### Crystals with the fluorite structure: Fermi velocity and density of states near the Fermi level

Below are 14 crystals with the fluorite structure with their Fermi velocity and density of states near the Fermi level. All values were calculated with r2SCAN using the unnamed plane-wave code.

<table>
<tr><th>crystal</th><th>mean Fermi velocity (×10⁵ m/s)</th><th>DOS within 0.2 eV of the Fermi level (states/eV per atom)</th></tr>
<tr><td>LaI2</td><td>1.3</td><td>1.938</td></tr>
<tr><td>ZrCl2</td><td>1.4</td><td>1.892</td></tr>
<tr><td>ZrH2</td><td>2.7</td><td>0.442</td></tr>
<tr><td>LaN2</td><td>3.1</td><td>1.395</td></tr>
<tr><td>VH2</td><td>3.5</td><td>0.460</td></tr>
<tr><td>NiMo2</td><td>3.7</td><td>1.212</td></tr>
<tr><td>IrO2</td><td>4.7</td><td>0.457</td></tr>
<tr><td>ZrSi2</td><td>4.9</td><td>0.874</td></tr>
<tr><td>LaH2</td><td>5.3</td><td>0.305</td></tr>
<tr><td>MoH2</td><td>5.9</td><td>0.389</td></tr>
<tr><td>ScH2</td><td>5.9</td><td>0.223</td></tr>
<tr><td>AcH2</td><td>6.0</td><td>0.288</td></tr>
<tr><td>YH2</td><td>6.7</td><td>0.215</td></tr>
<tr><td>IrSn2</td><td>8.1</td><td>0.399</td></tr>
</table>

The density of states near the Fermi level of LaI2 is the highest in the table, at 1.938 states/eV per atom, and that of YH2 the lowest, at 0.215 states/eV per atom. Where the density of states near the Fermi level is higher, the Fermi velocity is mostly lower. For IrSn2 and ScH2 the order is different: IrSn2 has the higher density of states near the Fermi level (0.399 states/eV per atom versus 0.223 states/eV per atom), while its Fermi velocity (8.1 ×10⁵ m/s) is higher than that of ScH2 (5.9 ×10⁵ m/s).